Calculated Young's modulus, Poisson's ratio, minimum optical phonon frequency and band gap of 18 crystals that contain lithium. Method PBEsol, program VASP 6.6.1.

| crystal | structure | Young's modulus (GPa) | Poisson's ratio | min. optical phonon at Γ (cm⁻¹) | band gap (eV) |
|---|---|---|---|---|---|
| Li2InRh | F-43m | 74 | 0.35 | 166.1 | 0.00 |
| LiIn2Pt | Heusler | 95 | 0.34 | 113.0 | 0.00 |
| LiAgGe | P6_3/mmc | 59 | 0.36 | 30.3 | 0.00 |
| LiGaInPt | F-43m | 73 | 0.38 | 115.8 | 0.00 |
| LiAg7 | Fm-3m | 98 | 0.34 | 66.5 | 0.00 |
| LiGa2Au | Heusler | 41 | 0.41 | 111.0 | 0.00 |
| Li2CuSn | F-43m | 91 | 0.24 | 143.0 | 0.00 |
| Li3Cu | Cu3Au type | 32 | 0.31 | 193.1 | 0.00 |
| LiMgPdSn | F-43m | 107 | 0.29 | 129.6 | 0.00 |
| LiGa2Rh | Heusler | 114 | 0.35 | 165.3 | 0.00 |
| Li2NiH4 | I4/mmm | 43 | 0.30 | 250.0 | 0.37 |
| LiSbSe2 | R-3m | 66 | 0.25 | 64.6 | 0.51 |
| LiIn2AgTe4 | I-4 | 33 | 0.34 | 33.4 | 0.81 |
| Cs2LiGaH4F2 | C2/m | 33 | 0.26 | 50.4 | 2.31 |
| LiTaO3 | P4/mbm | 262 | 0.23 | -194.6 | 2.35 |
| Li2TaSbO6 | R-3 | 256 | 0.23 | -64.6 | 3.05 |
| LiBr | wurtzite | 16 | 0.37 | 43.1 | 4.83 |
| LiTaF6 | R-3 | 15 | -0.06 | 21.4 | 6.28 |

On the whole, the higher the minimum optical phonon frequency, the smaller the band gap. Li2NiH4 and LiIn2Pt go against this. Li2NiH4 has the higher minimum optical phonon frequency (250.0 cm⁻¹ against 113.0 cm⁻¹) but a larger band gap (0.37 eV against 0.00 eV). Li2NiH4 has the highest minimum optical phonon frequency (250.0 cm⁻¹), and LiTaO3 has the lowest minimum optical phonon frequency (-194.6 cm⁻¹). Averaged over the 3 crystals that contain tantalum, minimum optical phonon frequency is -79.3 cm⁻¹. The remaining crystals average 111.7 cm⁻¹.

Negative values below are imaginary phonon frequencies and indicate that this form of the structure is not stable. Whether each of these crystals can be made is not shown by such calculations, and some are known only on paper.